## Crystals of four elements and their effective hole mass, minimum direct gap and effective electron mass

This page gathers effective hole mass, minimum direct gap and effective electron mass for 16 crystals of four elements. None of these numbers are measured. They come from PBEsol calculations run in GPAW. The crystal structures had been relaxed with LDA before these calculations. The mean atomic mass does not come out of the calculations but follows from the chemical formula.

```
crystal             hole mass (mₑ)  minimum direct gap (eV)  mean atomic mass (u)  electron mass (mₑ)
MgZn3Cd2Se6 (P31m)            0.28                    1.125                  76.6                 0.1
La2SnPbO6 (R3)                1.99                    2.746                  70.0                 1.7
Al3In3As5P (P3m1)             0.15                    0.623                  69.2                 0.1
Lu2ScGaS6 (P-6m2)             0.29                    0.682                  65.7                 0.4
Al3GaSbAs3 (Cm)               0.19                    1.036                  62.1                 0.3
Zr2SnPbO6 (Pmm2)              0.52                    1.635                  60.4                 0.3
Be3CdSe3S (R3m)               0.47                    2.699                  51.1                 0.8
Y6ScInN8 (C2/m)               0.53                    0.663                  50.3                 0.3
Ta2VSbO10 (Pm)                1.76                    1.291                  49.6                 0.8
SrTi2PbO6 (Fm-3m)             0.94                    2.006                  48.7                 0.6
Ta2NbVO10 (Pm)                1.91                    1.224                  47.6                 0.6
B3SbAsP (Imm2)                0.24                    0.540                  43.3                 0.3
MgZn2CdO4 (Pm)                0.53                    0.685                  41.4                 0.2
Li2NbBiO6 (R-3)               1.99                    1.947                  41.2                 0.7
Ge4SN4O (Cm)                  2.08                    2.811                  39.5                 0.3
YScAl2N4 (P2/m)               0.46                    0.554                  30.5                 0.3
```

Crystals with a larger minimum direct gap tend to have a larger effective hole mass as well, though not in every case. Not every pair follows this. For Be3CdSe3S the minimum direct gap is 2.699 eV and the effective hole mass is 0.47 mₑ. For Ta2NbVO10 they are 1.224 eV and 1.91 mₑ. So the larger minimum direct gap here comes with the smaller effective hole mass. Averaged over the 3 crystals that contain scandium, the minimum direct gap is 0.633 eV, compared with 1.567 eV for the rest.

A calculated crystal is not always one that can be made. Some of the crystals here exist only on paper, and calculations like these cannot settle the question.